Electron affinity and ionisation energy of films that contain indium

In this section we compare 10 films that contain indium. With HSE06@PBE in GPAW 26.7.0, we calculate their electron affinity and ionisation energy, which the table lists. We first relax all structures with PBE and then carry out the calculations on them.

| crystal | crystal structure | film | electron affinity (eV) | ionisation energy (eV) |
|---|---|---|---|---|
| GaInO3(100) | C2/m | 12.9 Å | 4.8 | 7.97 |
| InGaZnO4(11-20) | R3m | 5.0 Å | 4.5 | 7.18 |
| InAgS2(110) | I-42d | 4.2 Å | 3.9 | 6.87 |
| AlGaInN3(11-20) | P3m1 | 6.6 Å | 4.2 | 6.28 |
| Ga3InN4(010) | Cm | 5.0 Å | 4.4 | 6.25 |
| In5AsP4(100) | Imm2 | 4.2 Å | 3.4 | 5.75 |
| InP(11-20) | wurtzite | 14.7 Å | 4.0 | 5.61 |
| GaIn5P6(10-10) | P31m | 12.5 Å | 3.8 | 5.60 |
| Ga5InAs3P3(10-10) | P31m | 18.1 Å | 3.7 | 5.32 |
| InAlSb2(11-20) | R3m | 9.1 Å | 3.7 | 5.00 |

Most crystals follow one pattern here: the higher the ionisation energy, the larger the electron affinity. The trend breaks for InAgS2(110) and Ga3InN4(010). Although the ionisation energy of InAgS2(110) is higher (6.87 eV, compared with 6.25 eV for Ga3InN4(010)), the electron affinity of InAgS2(110) is smaller (3.9 eV, compared with 4.4 eV). If we split the table, the 4 crystals that contain phosphorus reach a mean ionisation energy of 5.57 eV, and the rest reach 6.59 eV. Of all the crystals here, GaInO3(100) shows the highest ionisation energy, at 7.97 eV, while InAlSb2(11-20) shows the lowest ionisation energy, at 5.00 eV.